All values of formation energy and density of states near the Fermi level in the table refer to 11 crystals that contain aluminium and were computed with Quantum ESPRESSO 7.5 at the PBEsol level.

```
crystal    structure  formation energy (eV/atom)  DOS within 0.2 eV of the Fermi level (states/eV per atom)
AlMoN2         P-3m1                       -0.87                                                      0.278
Y2AlNi2         Immm                       -0.53                                                      0.736
AlGa3PN3          Cm                       -0.51                                                      0.024
TaAlNiRu        P4mm                       -0.44                                                      0.838
TiAl2           Cmcm                       -0.36                                                      0.715
Ti2AlMo       P4/mmm                       -0.35                                                      0.659
Al3NiCu         I4mm                       -0.30                                                      0.405
TiAlCoAg        P4mm                       -0.30                                                      0.880
AlGa2Sb2P       P3m1                       -0.14                                                      0.045
Al3Ru2      P6_3/mmc                       -0.14                                                      0.499
MgAl            R-3m                        0.03                                                      0.397
```

The density of states near the Fermi level is highest for TiAlCoAg (0.880 states/eV per atom) and lowest for AlGa3PN3 (0.024 states/eV per atom). The data do not reveal a clear dependence of the density of states near the Fermi level on the formation energy. A mean density of states near the Fermi level of 0.751 states/eV per atom is found for the 3 crystals that contain titanium, against 0.403 states/eV per atom for the remaining crystals.